Below are 7 crystals that contain lithium with their Poisson's ratio, transverse speed of sound and shear modulus. We computed them with PET-OMAD-S, using UPET. The mean atomic mass was not computed. It is taken from each formula.

```
crystal,Poisson's ratio,mean atomic mass (u),transverse speed of sound (km/s),shear modulus (GPa)
Li3As (P6_3/mmc),0.1625,23.94,3.4,30
LiO (P6_3/mmc),0.2152,11.47,4.8,54
LiZn2 (P6/mmm),0.2818,45.90,2.4,31
LiBeSb (P4/nmm),0.2826,45.90,2.2,22
Li2CrO4 (Cmcm),0.2999,18.55,2.9,25
Li3NbTe2S2 (Cmm2),0.3078,54.13,1.2,4
LiMgSn (half-Heusler),0.3482,49.98,1.8,12
```

The highest transverse speed of sound is found for LiO (4.8 km/s), the lowest transverse speed of sound for Li3NbTe2S2 (1.2 km/s). The transverse speed of sound and the mean atomic mass mostly run against each other: a higher transverse speed of sound usually means a lower mean atomic mass. Not all crystals follow this. Li3As has a higher transverse speed of sound than Li2CrO4, 3.4 km/s against 2.9 km/s. Its mean atomic mass, 23.94 u, is still higher than the 18.55 u of Li2CrO4.